This table holds calculated values of the density and mean nearest-neighbour distance for 11 crystals of three elements, obtained with PBEsol in VASP 6.6.1. The formula fixes the mean atomic mass, so this column does not depend on the calculations.

| crystal | density (g/cm³) | mean atomic mass (u) | mean nearest-neighbour distance (Å) |
|---|---|---|---|
| Mg5CdO6 (Cm) | 3.64 | 27 | 1.9881 |
| NaAlS2 (I4_1/amd) | 2.65 | 29 | 2.3689 |
| CdCN2 (R-3m) | 4.83 | 38 | 1.5168 |
| Ti3MoN2 (Pc) | 6.11 | 45 | 2.0381 |
| WSiC2 (R3m) | 8.49 | 59 | 1.9271 |
| Ta2CrSi6 (C222) | 7.94 | 65 | 2.5008 |
| Ga2InAs3 (C222_1) | 5.43 | 80 | 2.4839 |
| AlIn6As7 (I-4m2) | 5.37 | 89 | 2.6017 |
| Hf2Se3S (C2) | 5.68 | 104 | 2.4516 |
| Pt4Si3Ge (P2_1) | 12.79 | 117 | 2.4297 |
| TaRuBi (half-Heusler) | 13.46 | 164 | 2.6993 |

In most cases, a crystal with a higher mean atomic mass also has a higher density. The tendency does not hold for AlIn6As7 and Ti3MoN2. With 89 u against 45 u, AlIn6As7 has the higher mean atomic mass, yet its density is lower: 5.37 g/cm³ against 6.11 g/cm³. Although the atoms of AlIn6As7 are heavier than those of Ti3MoN2, AlIn6As7 has the lower density. The volume per atom explains this: 27.41 Å³ for AlIn6As7 against 12.12 Å³ for Ti3MoN2. Likewise, Hf2Se3S has a higher mean atomic mass than WSiC2 (104 u versus 59 u) and still has a density that is lower, with 5.68 g/cm³ against 8.49 g/cm³. Heavier atoms alone would make Hf2Se3S denser than WSiC2. The larger room they take up, 30.48 Å³ per atom compared with 11.54 Å³, reverses this and makes Hf2Se3S the less dense of the two. Splitting the table, we find a mean density of 9.74 g/cm³ for the 3 crystals that contain silicon and of 5.90 g/cm³ for the rest. TaRuBi has the highest density in the table, 13.46 g/cm³, and NaAlS2 has the lowest, 2.65 g/cm³.